**Calculated defect formation energy and maximum shift of a host atom of point defects in crystals that contain calcium**

Using PET-OMat-S in UPET 0.3.1, we obtain the defect formation energy and maximum shift of a host atom of 18 point defects in crystals that contain calcium. The table below lists the results.

```
crystal     crystal structure                                       defect  defect formation energy (eV)  max. shift of a host atom (Å)
CaZrPt6                P4/mmm            Pt interstitial, cell of 33 atoms                         3.137                           1.13
Ca2IN                    R-3m                 Ca vacancy, cell of 27 atoms                         4.765                           0.29
Ca2ZrHfS6                  R3            Zr interstitial, cell of 31 atoms                        -1.037                           0.44
CaMgH4                 P2_1/m    H vacancy (site 3 of 4), cell of 23 atoms                         1.389                           0.18
CaLaSn               P6_3/mmc                 La vacancy, cell of 35 atoms                         0.646                           0.50
Ca2GaSn                  Amm2                 Ga vacancy, cell of 27 atoms                         1.230                           0.13
CaFe2AsP                 I4mm           P-on-As antisite, cell of 25 atoms                        -0.805                           0.05
Ba3CaCl4F4               I4mm  Cl vacancy (13-fold site), cell of 23 atoms                         4.511                           0.44
Ca3In2As4                Pnnm  Ca vacancy (10-fold site), cell of 35 atoms                         3.724                           0.26
CaFe2As2               I4/mmm            As interstitial, cell of 26 atoms                         3.839                           0.60
CaMgNi4                 F-43m             B interstitial, cell of 25 atoms                         0.811                           0.46
SrCa6Pb                P4/mmm            Pb interstitial, cell of 33 atoms                        -0.759                           0.94
CaPb3              Cu3Au type          Ca-on-Pb antisite, cell of 32 atoms                        -1.042                           0.16
Ca3As2P                 P-62m                  P vacancy, cell of 35 atoms                         1.771                           0.18
CaF2                 fluorite            Cu interstitial, cell of 25 atoms                         5.255                           0.10
CaCuSb               P6_3/mmc             H interstitial, cell of 25 atoms                         0.263                           0.28
CaAg                CsCl type             H interstitial, cell of 33 atoms                        -0.293                           0.14
Ca2ZnN2                I4/mmm                  N vacancy, cell of 24 atoms                         1.313                           0.21
```

We find no clear connection between the maximum shift of a host atom and the defect formation energy of these crystals. Each defect is neutral, and its energy counts the atoms it adds or removes against the pure elements.